For 7 films with (0001) faces, the mean nearest-neighbour distance and surface energy were calculated with CHGNet 0.3.0+D3(BJ) in the chgnet package and collected in the table below.

```
crystal       crystal structure    film  mean nearest-neighbour distance (Å)  surface energy (J/m²)
Ga2O3(0001)                R-3c   9.0 Å                               1.8869                    0.9
Te(0001)                 P3_121   6.0 Å                               2.9752                    0.4
LiNbO3(0001)                R-3   4.7 Å                               1.9025                    0.5
Ga2Se3(0001)             P6_122  16.0 Å                               2.4246                    0.2
In2O3(0001)                R-3c   4.9 Å                               2.0510                    1.1
Ge3N4(0001)              P6_3/m   4.6 Å                               1.8068                    1.7
Si3N4(0001)              P6_3/m   5.9 Å                               1.6717                    2.6
```

A higher surface energy tended to go with a smaller mean nearest-neighbour distance in this table. Te(0001) and Ga2Se3(0001) did not fit this. The surface energy of Te(0001) was higher (0.4 J/m² against 0.2 J/m²), but its mean nearest-neighbour distance, 2.9752 Å, was larger than the 2.4246 Å of Ga2Se3(0001). Si3N4(0001) came out with the highest surface energy (2.6 J/m²), while Ga2Se3(0001) had the lowest (0.2 J/m²).